For 11 crystals that contain nickel, the maximum atomic spin moment and band gap were calculated with LDA in Quantum ESPRESSO 7.5 and are given below. The crystal structures had been relaxed beforehand with rev-vdW-DF2. Mean atomic masses are taken from the chemical formula, not calculated.

```
crystal,max. spin moment of an atom (μB),band gap (eV),mean atomic mass (u)
NiBr2 (CdI2 type),1.35,0.18,72.83
CoNiN2Cl2 (Amm2),0.43,0.00,36.09
Ni2SBr2O (Pmm2),0.20,0.00,54.21
NiSnI6 (R3),1.16,0.24,117.35
NiPdW2O8 (Immm),1.23,0.00,55.07
NiSnCl6 (R3),1.42,1.05,48.76
CrNiAs2Se6 (C2),2.18,0.00,73.44
NiSnBr6 (R3),1.33,0.77,82.10
NiH2O2 (P-3m1),1.56,0.68,18.54
NiCl2 (R-3m),1.42,0.54,43.20
CrNiBr3Cl3 (R3),2.48,0.00,57.09
```

No systematic dependence of the band gap on the maximum atomic spin moment is apparent. For NiBr2 and NiSnBr6 the maximum atomic spin moment nearly matches (1.35 μB, 1.33 μB), while the band gap clearly does not (0.18 eV, 0.77 eV).

The largest maximum atomic spin moment belongs to CrNiBr3Cl3 and the smallest maximum atomic spin moment to Ni2SBr2O. Replacing one element by the next one down its group lowers the maximum atomic spin moment each time: NiSnCl6 1.42 μB, NiSnBr6 1.33 μB, NiSnI6 1.16 μB. LDA tends to underestimate band gaps relative to experiment.